# Table of net spin moments per atom for crystals that contain oxygen

Below are 13 crystals that contain oxygen with their net spin moments per atom. The values come from LAK calculations run in VASP 6.6.1. The structures come from an earlier relaxation with LDA. The mean atomic mass is given for reference. It is derived from the formula, not computed.

```
crystal,structure,net moment per atom (μB),mean atomic mass (u)
FeSbO3,R3m,1.0,45.1
BaSr2Co3O6,C2,0.8,48.8
La2AlFeO6,P4/mmm,0.5,45.7
FeSiGeO6,P2,0.4,28.1
Sr2TiMnO6,P4/mmm,0.3,37.4
Ta2NbMoO8,Cmm2,0.2,56.6
Sr2HfRuO6,I4/m,0.2,55.1
HfTiV2O8,Imm2,0.2,38.0
AlFeBi2O6,I4/m,0.1,59.7
CrPdSeO,Cm,0.0,63.3
ZrTiMn2O6,R3,0.0,34.5
HfTiMn2O6,R3,0.0,43.2
TiMn2SnO6,R3,0.0,37.2
```

The mean atomic mass alone does not settle the net spin moment per atom. FeSbO3 and La2AlFeO6 are close in mean atomic mass (45.1 u, 45.7 u) yet differ clearly in net spin moment per atom (1.0 μB, 0.5 μB). Between the mean atomic mass and the net spin moment per atom, this table shows no clear connection. The 4 crystals that contain iron have a mean net spin moment per atom of 0.5 μB. For the others, the mean is 0.2 μB.